Collected here are the net spin moments per atom of 10 crystals that contain nickel, as obtained from WC calculations in FLEUR MaX-R8.1. Prior to the calculations reported here, each structure was relaxed with r2SCAN. As for the mean atomic mass, it follows from the formula rather than from the calculations.

```
crystal     structure  net moment per atom (μB)  mean atomic mass (u)
Fe3NiB2          Cmcm                     0.950                  41.3
Co2NiRhRu          Cm                     0.645                  76.1
CoNi6Sn        P4/mmm                     0.494                  66.2
CrNiPdPt         P2/m                     0.841                 103.0
Fe6Co5Ni         Cmmm                     2.160                  57.4
NiBiO3           Imma                     0.105                  63.1
CoNi2RhRu          Cm                     0.346                  76.1
Al2Ni3Pt3        Fmmm                     0.147                 101.9
AlNi3      Cu3Au type                     0.177                  50.8
RbNiCl3      P6_3/mmc                     0.400                  50.1
```

With 2.160 μB, Fe6Co5Ni shows the largest net spin moment per atom of the set, whereas NiBiO3, at 0.105 μB, shows the smallest net spin moment per atom. Judging from these values, net spin moment per atom and mean atomic mass are not related in any evident manner.